The table below lists the surface energy, work function and mean nearest-neighbour distance of 8 films that contain bismuth, all calculated with PBEsol in GPAW.

<table>
<tr><th>crystal</th><th>crystal structure</th><th>film</th><th>surface energy (J/m²)</th><th>work function (eV)</th><th>mean nearest-neighbour distance (Å)</th></tr>
<tr><td>In2Bi(11-20)</td><td>P-6m2</td><td>10.9 Å</td><td>0.39</td><td>4.08</td><td>3.16</td></tr>
<tr><td>InBiTe2(11-20)</td><td>R-3m</td><td>6.7 Å</td><td>0.44</td><td>4.15</td><td>3.06</td></tr>
<tr><td>InBi(100)</td><td>P4/nmm</td><td>9.7 Å</td><td>0.50</td><td>4.05</td><td>3.10</td></tr>
<tr><td>TlBiS2(11-20)</td><td>R-3m</td><td>6.1 Å</td><td>0.60</td><td>4.19</td><td>2.83</td></tr>
<tr><td>GaRu2Bi(001)</td><td>P2_1</td><td>5.1 Å</td><td>0.80</td><td>4.08</td><td>2.54</td></tr>
<tr><td>GaCu2Bi(11-20)</td><td>P-6m2</td><td>8.1 Å</td><td>0.82</td><td>4.52</td><td>2.54</td></tr>
<tr><td>PdBi(10-10)</td><td>NiAs type</td><td>7.4 Å</td><td>0.84</td><td>4.38</td><td>2.77</td></tr>
<tr><td>MnBi(10-10)</td><td>NiAs type</td><td>11.0 Å</td><td>0.85</td><td>4.32</td><td>2.77</td></tr>
</table>

The surface energy and the mean nearest-neighbour distance broadly run against each other here. Where the surface energy is higher, the mean nearest-neighbour distance is mostly smaller. Compare PdBi(10-10) with GaRu2Bi(001). Although PdBi(10-10) has a higher surface energy (0.84 J/m² versus 0.80 J/m²), its mean nearest-neighbour distance is larger (2.77 Å versus 2.54 Å). MnBi(10-10) has the highest surface energy in the table, at 0.85 J/m², and In2Bi(11-20) has the lowest surface energy, at 0.39 J/m².